## Lattice parameter c, mean nearest-neighbour distance and lattice parameter b of crystals of space group P2_1 that contain platinum

Each of the 8 crystals of space group P2_1 that contain platinum in the table was calculated with PBEsol in GPAW, and the table gives the resulting lattice parameter c, mean nearest-neighbour distance and lattice parameter b.

```
crystal   c (Å)  mean nearest-neighbour distance (Å)  b (Å)
CoPtSiGe   5.50                               2.3533   4.44
CoPtGe2    5.52                               2.3999   4.53
CoPtSi2    4.72                               2.3601   4.65
Al2NiPt    4.74                               2.4599   4.77
Al2CuPt    4.83                               2.5310   4.88
Pt2BiP3    5.99                               2.3601   5.96
TiPtSiGe   7.24                               2.5250   6.26
Pt2Bi3P    6.51                               2.5738   6.46
```

In lattice parameter b, the table spans from CoPtSiGe, at 4.44 Å, up to Pt2Bi3P, at 6.46 Å. Crystals with a larger mean nearest-neighbour distance tend to have a larger lattice parameter b as well, though not in every case. A departure from this pattern is seen for Al2NiPt and Pt2BiP3. Their mean nearest-neighbour distances are 2.4599 Å and 2.3601 Å, so Al2NiPt has the larger mean nearest-neighbour distance, but the lattice parameters b are 4.77 Å and 5.96 Å, so the lattice parameter b of Al2NiPt is smaller. The mean lattice parameter b is 4.54 Å for the 3 crystals that contain cobalt and 5.67 Å for all other entries. Al2CuPt and TiPtSiGe have nearly the same mean nearest-neighbour distance (2.5310 Å and 2.5250 Å), yet their lattice parameters b differ clearly: 4.88 Å and 6.26 Å.